Defect formation energy and maximum shift of a host atom in a set of point defects in crystals that contain carbon

The following table gives calculated values for the defect formation energy and maximum shift of a host atom of 11 point defects in crystals that contain carbon. All values come from PBEsol calculations performed in the unnamed plane-wave code.

| crystal | crystal structure | defect | defect formation energy (eV) | max. shift of a host atom (Å) |
|---|---|---|---|---|
| Hf3TiC4 | C2/m | Hf vacancy (site 1 of 2), cell of 31 atoms | 9.6 | 0.08 |
| Mg2Co3Ni3C2 | P-4m2 | Co-on-Mg antisite (next to 4 Co and 8 Ni), cell of 40 atoms | 2.0 | 0.17 |
| ZrHfC2 | R-3m | Hf vacancy, cell of 27 atoms | 9.7 | 0.12 |
| Ti4C3N | Pm-3m | N-on-C antisite, cell of 32 atoms | -2.1 | 0.01 |
| SiC | C2/m | Si vacancy (3-fold site), cell of 47 atoms | 2.9 | 0.26 |
| Hf3GaC | Cmcm | Hf-on-Ga antisite, cell of 30 atoms | 2.6 | 0.12 |
| Zr2SiC | Pmc2_1 | Si interstitial, cell of 33 atoms | 2.0 | 1.85 |
| ZrTa5C6 | P-3m1 | Zr vacancy, cell of 47 atoms | 6.3 | 0.07 |
| HfTaCN | Cm | Ta vacancy (site 2 of 3), cell of 23 atoms | 5.2 | 0.12 |
| Zr2SnC | P6_3/mmc | C vacancy, cell of 31 atoms | 3.1 | 0.07 |
| HfNbCN | R3m | N vacancy, cell of 27 atoms | 2.4 | 0.08 |

The values of the defect formation energy and the maximum shift of a host atom vary independently of each other in this table, as far as can be seen. The maximum shift of a host atom is largest for the Si interstitial in Zr2SiC, with 1.85 Å, and smallest for the N-on-C antisite in Ti4C3N, with 0.01 Å.